The following 9 point defects in crystals that contain oxygen are shown with change in volume per atom, distance to the site's neighbours, gap between filled and empty levels and maximum atomic spin moment. The calculations used r2SCAN and were run in the unnamed plane-wave code.

| crystal | crystal structure | defect | change in volume (%) | mean distance to neighbours (Å) | gap between filled and empty levels (eV) | max. spin moment of an atom (μB) |
|---|---|---|---|---|---|---|
| Ba3MoO6 | C2/m | P-doped, cell of 30 atoms | 4.512 | 2.609 | 1.09 | 0.51 |
| Al2O3 | R-3c | Er-doped, cell of 40 atoms | 3.837 | 2.175 | 3.43 | 2.93 |
| MgCr2O4 | I4_1/amd | F-doped, cell of 28 atoms | 1.670 | 2.151 | 0.17 | 2.69 |
| SiO2 | P3_221 | 8.33% Li | 1.450 | 1.844 | 0.57 | 0.67 |
| LiNbO3 | R3c | Pt-doped, cell of 70 atoms | 1.367 | 2.325 | 0.00 | 0.74 |
| LiLa2FeO6 | R-3 | Ba-doped, cell of 40 atoms | 1.011 | 2.749 | 0.00 | 2.43 |
| YVO4 | I4_1/a | Ti-doped, cell of 24 atoms | 0.940 | 1.831 | 0.00 | 0.19 |
| HfSiO4 | I4_1/amd | Cu-doped, cell of 48 atoms | -0.444 | 2.229 | 0.00 | 1.05 |
| CrReO4 | P-43m | 12.5% N | -1.950 | 1.825 | 0.00 | 3.17 |

Of these crystals, CrReO4 with 12.5% N has the largest maximum atomic spin moment, at 3.17 μB. Ti-doped YVO4 has the smallest maximum atomic spin moment, at 0.19 μB. The change in volume per atom and the maximum atomic spin moment show no clear relation here.